All entries in the table come from PET-OMAD-S calculations in UPET and give the formation energy and density of 6 crystals of space group F-43m that contain tellurium.

```
crystal      formation energy (eV/atom)  density (g/cm³)
GaAgTe2                           -0.12             5.88
MgIn4CdTe8                        -0.31             5.91
ReTeS                             -0.41             9.08
Cd8Te6SeS                         -0.42             5.73
NaLiZn3Te4                        -0.50             4.91
Ta4InTe4Se4                       -0.55             8.32
```

Knowing the density of a crystal here says little about its formation energy. GaAgTe2 and MgIn4CdTe8 have nearly the same density, 5.88 g/cm³ and 5.91 g/cm³, but their formation energy differs clearly, -0.12 eV/atom against -0.31 eV/atom. Values of density range from 4.91 g/cm³ for NaLiZn3Te4 to 9.08 g/cm³ for ReTeS.